# Crystals that contain titanium: volume per atom, Fermi velocity and formation energy

A table of 10 crystals that contain titanium is given below, with the volume per atom, Fermi velocity and formation energy of each. These quantities were computed with r2SCAN, and GPAW was used for the calculations.

\begin{tabular}{lrrr}
\hline
crystal & volume per atom (Å³) & mean Fermi velocity (×10⁵ m/s) & formation energy (eV/atom) \\
\hline
TiCd (R-3m) & 18.7 & 2.98 & 0.0939 \\
Ti2SiGe (Pmmm) & 15.3 & 4.00 & -0.4908 \\
TiAlRu2 (P4/mmm) & 13.9 & 3.95 & -0.8157 \\
Ti3Cu (Cu3Au type) & 15.5 & 1.61 & 0.0333 \\
TiMo (Cmme) & 16.3 & 3.02 & -0.0111 \\
TiPtSi2 (Pmmm) & 14.2 & 4.94 & -0.5363 \\
TiVN2 (P4/mmm) & 9.1 & 4.98 & -1.5042 \\
TiTaRu2 (Heusler) & 15.2 & 3.55 & -0.6022 \\
Ti3Au (Cu3Au type) & 16.7 & 1.92 & -0.2595 \\
TiTaSi2 (Cmmm) & 15.2 & 4.75 & -0.3737 \\
\hline
\end{tabular}

In general, the formation energy tends to be higher where the volume per atom is larger. This is a tendency, not a strict rule. An exception to this tendency is formed by Ti3Au and Ti3Cu. The volume per atom of Ti3Au is larger (16.7 Å³ against 15.5 Å³), yet its formation energy (−0.2595 eV/atom) is lower than that of Ti3Cu (0.0333 eV/atom). The formation energy ranges from −1.5042 eV/atom for TiVN2 to 0.0939 eV/atom for TiCd.